## Outward shift of the neighbours and maximum shift of a host atom for a set of germanium vacancies in crystals that contain germanium

In the following table, 17 germanium vacancies in crystals that contain germanium are compared by their outward shift of the neighbours and maximum shift of a host atom, each value calculated with r2SCAN in VASP.

| crystal | crystal structure | defect | mean outward shift of neighbours (Å) | max. shift of a host atom (Å) |
|---|---|---|---|---|
| Si7Ge | I-42m | Ge vacancy, cell of 31 atoms | 0.0 | 0.071 |
| SiGeO4 | Cmmm | Ge vacancy, cell of 23 atoms | 0.1 | 0.114 |
| Ta2W2Si5Ge3 | Pm | Ge vacancy (next to 2 Ge, 3 Si, 2 Ta and 3 W), cell of 23 atoms | 0.0 | 0.132 |
| GeSnSeS | R3m | Ge vacancy, cell of 27 atoms | 0.1 | 0.145 |
| Si3Ge3N8 | P-6 | Ge vacancy, cell of 27 atoms | 0.1 | 0.224 |
| ZnGeN2 | R-3m | Ge vacancy, cell of 27 atoms | 0.2 | 0.225 |
| Ge2PbC3 | P3m1 | Ge vacancy (site 2 of 2), cell of 23 atoms | 0.1 | 0.295 |
| SiGe3 | C2/m | Ge vacancy (site 2 of 6), cell of 31 atoms | -0.2 | 0.296 |
| Ge9Sn | R3m | Ge vacancy (site 8 of 9), cell of 29 atoms | -0.3 | 0.321 |
| Ge7C | P-43m | Ge vacancy (next to 1 C), cell of 31 atoms | 0.4 | 0.375 |
| Si3Ge2 | R-3m | Ge vacancy (next to 4 Ge), cell of 29 atoms | -0.4 | 0.392 |
| SiGe7 | R3m | Ge vacancy (site 3 of 7), cell of 31 atoms | -0.2 | 0.393 |
| HfTiSi3Ge | Cm | Ge vacancy (next to 4 Hf, 2 Si and 2 Ti), cell of 23 atoms | -0.1 | 0.402 |
| Si5GeSn2 | Cmm2 | Ge vacancy, cell of 31 atoms | -0.2 | 0.473 |
| Si6Ge | R3m | Ge vacancy (site 1 of 2), cell of 41 atoms | -0.3 | 0.650 |
| SiGe2 | Pmn2_1 | Ge vacancy (next to 4 Si), cell of 23 atoms | -0.6 | 2.174 |
| Si4Ge3Sn | Pmm2 | Ge vacancy (site 1 of 2), cell of 31 atoms | -0.7 | 2.471 |

The Ge vacancy in Si4Ge3Sn has the largest maximum shift of a host atom in the table, 2.471 Å, and the Ge vacancy in Si7Ge the smallest maximum shift of a host atom, 0.071 Å. A tendency can be seen for the maximum shift of a host atom to be smaller in crystals whose outward shift of the neighbours is larger. Against this trend, the Ge vacancy in Ge7C has a larger outward shift of the neighbours than the Ge vacancy in Si7Ge (0.4 Å and 0.0 Å), but a maximum shift of a host atom that is larger, 0.375 Å as opposed to 0.071 Å.